## Band gaps for a set of crystals that contain phosphorus

We calculated the band gaps of 9 crystals that contain phosphorus with r2SCAN, using GPAW. The results are collected in the table. Before these calculations, all structures were relaxed with PBE. Unlike the other columns, the mean atomic mass is taken from the formula, not from the calculations. Whether each of these crystals can be made is not something these calculations answer. Some of them exist only on paper.

```
crystal      structure  mean atomic mass (u)  band gap (eV)
CuIr2P2I2        F-43m                109.10           0.00
Nb4BPTe2         P-3m1                 83.58           0.00
BaNi2AsP          Cmmm                 72.12           0.00
LaFe2P2         I4/mmm                 62.51           0.00
GaIn3As2P2          Cm                 78.25           0.33
AlIn3P4           Pmm2                 61.92           1.41
AlIn3P4          P-43m                 61.92           1.52
Al3Ga3As2P4       Pmm2                 46.99           1.70
Nb2AsPO10        P-4m2                 32.26           3.65
```

If one sorts the crystals by mean atomic mass, the band gap mostly moves the other way: a higher mean atomic mass tends to come with a smaller band gap. Compare GaIn3As2P2 with LaFe2P2. The mean atomic mass of GaIn3As2P2 is higher (78.25 u against 62.51 u), while its band gap is larger (0.33 eV against 0.00 eV), contrary to the tendency. Although LaFe2P2 and AlIn3P4 (P-43m) agree closely in mean atomic mass (62.51 u, 61.92 u), they differ clearly in band gap (0.00 eV, 1.52 eV).